### Selenium-doped crystals: substitution energy, density of states near the Fermi level and distance to the site's neighbours

20 selenium-doped crystals. Columns: substitution energy, density of states near the Fermi level and distance to the site's neighbours. Values calculated with PBE+D3(BJ), run in VASP.

```
crystal     crystal structure                      defect  substitution energy (eV)  DOS within 0.4 eV of the Fermi level (states/eV per atom)  mean distance to neighbours (Å)
CuIBr                   P-4m2  Se-doped, cell of 24 atoms                      1.31                                                      0.938                             2.30
Ru2I3Br3                 Amm2  Se-doped, cell of 32 atoms                      0.51                                                      0.684                             2.35
HfTeS                   P-6m2  Se-doped, cell of 24 atoms                      0.41                                                      0.547                             2.72
VInP2I2                 P-6m2  Se-doped, cell of 24 atoms                      0.57                                                      0.534                             2.70
TaAsCl                  P-6m2  Se-doped, cell of 24 atoms                     -0.17                                                      0.465                             2.57
Hf2NbTe4S2               P3m1  Se-doped, cell of 36 atoms                      0.54                                                      0.458                             2.65
TaMoS4                   Pmmn  Se-doped, cell of 24 atoms                      0.58                                                      0.433                             2.56
TaS2                CdI2 type  Se-doped, cell of 27 atoms                      0.56                                                      0.432                             2.59
RhAsI                    P3m1  Se-doped, cell of 27 atoms                     -0.51                                                      0.421                             2.47
VWTe2S2                 P-6m2  Se-doped, cell of 24 atoms                     -0.84                                                      0.408                             2.45
PtTe2               CdI2 type  Se-doped, cell of 27 atoms                      0.13                                                      0.381                             2.61
NbWS4                   P-6m2  Se-doped, cell of 24 atoms                      0.57                                                      0.360                             2.58
ReSnS4                  P-6m2  Se-doped, cell of 24 atoms                      0.16                                                      0.348                             2.58
TiPtTe3S                   Pm  Se-doped, cell of 24 atoms                     -0.05                                                      0.284                             2.59
ReMoTeS3                 P3m1  Se-doped, cell of 24 atoms                     -0.72                                                      0.248                             2.56
NbWMo2S8                 Pmm2  Se-doped, cell of 24 atoms                      0.58                                                      0.234                             2.55
Y2Te5                    Cmcm  Se-doped, cell of 28 atoms                     -0.39                                                      0.217                             3.13
ZrPdWS6                    Cm  Se-doped, cell of 27 atoms                      0.33                                                      0.205                             2.62
P                        Cmce  Se-doped, cell of 24 atoms                      0.89                                                      0.176                             2.42
W2SnS6                   P3m1  Se-doped, cell of 36 atoms                      0.43                                                      0.091                             2.56
```

The highest density of states near the Fermi level belongs to Se-doped CuIBr (0.938 states/eV per atom) and the lowest to Se-doped W2SnS6 (0.091 states/eV per atom). Substitution energy versus density of states near the Fermi level: no discernible pattern. Averaged over the 4 crystals that contain iodine, the density of states near the Fermi level is 0.644 states/eV per atom. Over the rest it is 0.330 states/eV per atom.

Energies are for neutral defects, with atoms taken from or returned to the pure elements.